Listed here are 8 crystals of space group P-4m2 together with their density and volume per atom, which were obtained from PBEsol calculations in VASP 6.6.1. The mean atomic mass is not a calculated result but follows directly from the chemical formula.

| crystal | density (g/cm³) | mean atomic mass (u) | volume per atom (Å³) |
|---|---|---|---|
| MgSnO2 | 4.8 | 43.75 | 15.3 |
| GeSnC14 | 4.9 | 22.47 | 7.6 |
| CdPbS2 | 5.4 | 95.93 | 29.5 |
| GaIn7Sb8 | 5.7 | 115.47 | 33.9 |
| TiV3Cr8 | 6.9 | 51.39 | 12.3 |
| Cr3AgN | 7.8 | 55.57 | 11.8 |
| Mn2CuAgSb2 | 8.3 | 87.47 | 17.6 |
| Hf3NbO8 | 9.8 | 63.03 | 10.7 |

Among these crystals, GaIn7Sb8 has the largest volume per atom, 33.9 Å³, and GeSnC14 the smallest volume per atom, 7.6 Å³. There is a general tendency for the volume per atom to be larger where the mean atomic mass is higher. Compared with MgSnO2, Hf3NbO8 has a higher mean atomic mass (63.03 u vs. 43.75 u) and still a smaller volume per atom (10.7 Å³ vs. 15.3 Å³), contrary to the trend.